Table of calculated maximum zone-centre phonon frequency without LO shift, Young's modulus and mean nearest-neighbour distance for crystals of three elements

Calculations with PET-OMat-S in UPET 0.3.1 were carried out for 9 crystals of three elements. The table gives the resulting maximum zone-centre phonon frequency without LO shift, Young's modulus and mean nearest-neighbour distance. Mean atomic masses are included for reference. They follow from the formula and are not outputs of the calculations.

| crystal | max. phonon at Γ, no LO shift (cm⁻¹) | Young's modulus (GPa) | mean atomic mass (u) | mean nearest-neighbour distance (Å) |
|---|---|---|---|---|
| Mn5Fe3Pt8 (Amm2) | 261.25 | 204.53 | 125.18 | 2.70 |
| Zn3Ga2Pt3 (Pm) | 211.07 | 77.70 | 115.10 | 2.60 |
| ZnCdSb4 (F222) | 159.57 | 40.25 | 110.81 | 2.80 |
| Hf3MoSi4 (Pm) | 409.87 | 233.97 | 92.97 | 2.56 |
| SrCdGe (P-6m2) | 183.18 | 55.65 | 90.89 | 2.95 |
| NbWSi4 (F222) | 433.37 | 291.87 | 64.85 | 2.54 |
| TaVS8 (P422) | 389.31 | 127.27 | 48.84 | 2.24 |
| Fe4Si3Ge (R3) | 447.51 | 304.79 | 47.53 | 2.29 |
| TiNi6Si4 (P-6m2) | 442.05 | 188.81 | 46.58 | 2.30 |

A higher Young's modulus mostly goes together with a higher maximum zone-centre phonon frequency without LO shift in this table. The tendency does not hold for Hf3MoSi4 and TiNi6Si4: with 233.97 GPa the Young's modulus of Hf3MoSi4 is higher than the 188.81 GPa of TiNi6Si4, while the maximum zone-centre phonon frequency without LO shift of Hf3MoSi4, 409.87 cm⁻¹, is lower than that of TiNi6Si4, 442.05 cm⁻¹.